The maximum atomic spin moment and gap between filled and empty levels of 17 point defects in crystals that contain lithium fill the table below. None of these numbers is measured. VASP 6.6.1 computes them all with mBJ. The atomic positions and cell shapes are relaxed beforehand with PBE.

```
crystal     crystal structure                                                              defect  max. spin moment of an atom (μB)  gap between filled and empty levels (eV)
Li2TaNbO6                  R3                                        Nb vacancy, cell of 39 atoms                             0.901                                       0.0
LiC                      Immm  B-doped, −1.5% biaxial strain in the (100) plane, cell of 32 atoms                             0.613                                       2.4
LiGeBO4                   I-4                                 Li-on-Ge antisite, cell of 35 atoms                             0.600                                       0.0
LiAlO2               P4_12_12                                                             12.5% N                             0.561                                       4.3
LiAlW2O8                   P2                                   Al interstitial, cell of 25 atoms                             0.460                                       0.6
Li16Nb2N8O                R-3                                           S-doped, cell of 27 atoms                             0.437                                       1.1
Li2CdSnS4              Pmn2_1                                          As-doped, cell of 32 atoms                             0.427                                       1.8
Li4AgCl5                 R-3m                                          Hg-doped, cell of 30 atoms                             0.419                                       0.1
LiP5                   Pna2_1                                          Ge-doped, cell of 24 atoms                             0.309                                       0.8
Li2ZrTeO6                  R3                                          Nb-doped, cell of 40 atoms                             0.305                                       0.0
LiTaO3                    R-3                                   Li interstitial, cell of 41 atoms                             0.300                                       0.3
Na2LiGaAs2               Cmce                                          Ge-doped, cell of 24 atoms                             0.299                                       0.5
LiSiNO                 Pca2_1                                          Cd-doped, cell of 32 atoms                             0.296                                       0.7
LiSi2N3                Cmc2_1                                          Sb-doped, cell of 36 atoms                             0.292                                       1.2
Li2BiAsO6                  R3                                   Bi interstitial, cell of 41 atoms                             0.245                                       1.0
LiO                  P6_3/mmc                          Li vacancy (site 2 of 2), cell of 31 atoms                             0.174                                       0.0
LiSn2BiO6                  R3                                          Zn-doped, cell of 40 atoms                             0.070                                       0.0
```

The gap between filled and empty levels and the maximum atomic spin moment show no clear relation in this table.